This table holds change in volume per atom, substitution energy and maximum gap near the Fermi level for 10 point defects in crystals that contain scandium. The values come from PBEsol calculations run in VASP.

```
crystal     crystal structure                                                              defect  change in volume (%)  substitution energy (eV)  max. gap near the Fermi level (eV)
Y2Sc2AlN5                 R3m                                          Sr-doped, cell of 30 atoms                   1.4                       3.9                                 0.2
ScAlCO                   R-3m                                           N-doped, cell of 32 atoms                  -0.8                      -2.2                                 0.4
ScAlN2                   R-3m                                          Ga-doped, cell of 28 atoms                   0.8                       2.3                                 0.8
Sc2InN3                  Immm  C-doped, +2.4% biaxial strain in the (001) plane, cell of 30 atoms                  -0.1                       3.7                                 0.9
Sc2AlInN4                Pmm2                                          Sn-doped, cell of 32 atoms                   1.9                       3.4                                 1.2
ScAl2InN4                 I-4   Pb-doped, −1% biaxial strain in the (001) plane, cell of 32 atoms                   1.1                       2.3                                 1.5
ScAlGaInO6                 R3                                          Pb-doped, cell of 40 atoms                   1.3                       2.4                                 1.6
MgScGaO4                  R3m                                          In-doped, cell of 28 atoms                   3.5                       4.2                                 2.7
ScZnAlO4                  R3m                                          Ga-doped, cell of 28 atoms                   0.9                       0.9                                 3.1
ScAlO3                    R32                                          Ti-doped, cell of 40 atoms                  -0.7                       1.8                                 3.3
```

- The highest substitution energy in the table belongs to In-doped MgScGaO4, at 4.2 eV. At the other end is N-doped ScAlCO, with -2.2 eV.
- The change in volume per atom and the substitution energy tend to rise together: a larger change in volume per atom usually comes with a higher substitution energy.
- Compare Pb-doped ScAl2InN4 with C-doped Sc2InN3. With 1.1 %, Pb-doped ScAl2InN4 has a larger change in volume per atom than C-doped Sc2InN3 (-0.1 %), and still its substitution energy of 2.3 eV is lower than that of C-doped Sc2InN3, which is 3.7 eV.
- The 5 crystals that contain oxygen have a mean substitution energy of 1.4 eV. The others average 3.1 eV.

Here the defects carry no charge, and their energies refer to exchange of atoms with the pure elements.